For 9 films that contain sulfur, the table gives the band gap, electron affinity, ionisation energy and surface energy as calculated with PBE+D3 in SIESTA 5.4.2.

| crystal | crystal structure | film | band gap (eV) | electron affinity (eV) | ionisation energy (eV) | surface energy (J/m²) |
|---|---|---|---|---|---|---|
| BaAg2S2(11-20) | P-3m1 | 8.8 Å | 1.3 | 2.67 | 3.95 | 0.715 |
| Al2S3(10-11) | R-3c | 7.5 Å | 2.7 | 4.14 | 6.82 | 0.366 |
| NaBiS2(11-20) | R-3m | 4.0 Å | 2.3 | 2.38 | 4.65 | 0.508 |
| CdHgTeS(11-20) | R3m | 8.7 Å | 1.1 | 4.33 | 5.45 | 0.318 |
| CdS(110) | zinc blende | 6.2 Å | 1.9 | 3.79 | 5.71 | 0.648 |
| CdSO4(100) | Pmn2_1 | 13.2 Å | 2.6 | 4.81 | 7.38 | 0.637 |
| CdHgSeS(11-20) | R3m | 6.4 Å | 1.3 | 4.27 | 5.59 | 0.479 |
| BaSnS2(010) | P2_1/c | 6.0 Å | 2.0 | 1.73 | 3.70 | 0.360 |
| Cd4SeS3(010) | Cm | 4.2 Å | 2.5 | 3.51 | 6.03 | 0.480 |

The electron affinity mostly increases along with the ionisation energy: a higher ionisation energy usually comes with a larger electron affinity. The tendency does not hold for Cd4SeS3(010) and CdHgTeS(11-20). With an ionisation energy of 6.03 eV, Cd4SeS3(010) exceeds CdHgTeS(11-20) (5.45 eV) in this respect, but its electron affinity of 3.51 eV is smaller than that of CdHgTeS(11-20), which is 4.33 eV.